Crystals that contain zinc: calculated mean nearest-neighbour distance and density

We calculated the mean nearest-neighbour distance and density for 13 crystals that contain zinc and collected the results in the table below. The method was CHGNet 0.3.0, and the program was the chgnet package. The mean atomic mass depended only on the formula, so it was not part of the calculated results.

| crystal | mean nearest-neighbour distance (Å) | density (g/cm³) | mean atomic mass (u) |
|---|---|---|---|
| ZnCd5O6 (P31m) | 2.13 | 6.19 | 60.29 |
| ZnAl (Pmma) | 2.78 | 4.85 | 46.18 |
| MgZnSe2 (P4/mmm) | 2.71 | 5.14 | 61.91 |
| ZnCu2SnTe3S (P1) | 2.46 | 5.56 | 90.76 |
| ZnCu2GeSe4 (I-42m) | 2.43 | 5.34 | 72.62 |
| MgZn2Be2O5 (Cm) | 1.78 | 4.24 | 25.31 |
| ZnGeO3 (R-3) | 1.92 | 5.97 | 37.20 |
| BaZnF4 (Cmc2_1) | 2.15 | 4.90 | 46.45 |
| ZnCu2O4 (I4_1/amd) | 1.88 | 5.32 | 36.64 |
| ZnCu2GeTe4 (I-42m) | 2.61 | 5.75 | 96.94 |
| Li2ZnCdP2 (P-4m2) | 2.55 | 4.02 | 42.27 |
| ZnBeO2 (I-42d) | 1.76 | 4.75 | 26.60 |
| TiZnNi3SiO8 (R3m) | 1.85 | 5.13 | 31.81 |

The mean nearest-neighbour distance was largest for ZnAl at 2.78 Å and smallest for ZnBeO2 at 1.76 Å. Next we compared the mean atomic mass with the mean nearest-neighbour distance. Crystals with a higher mean atomic mass mostly had a larger mean nearest-neighbour distance as well, though not in every case. The trend breaks for ZnCu2SnTe3S and ZnAl. Although the mean atomic mass of ZnCu2SnTe3S is higher (90.76 u, compared with 46.18 u for ZnAl), the mean nearest-neighbour distance of ZnCu2SnTe3S is smaller (2.46 Å, compared with 2.78 Å).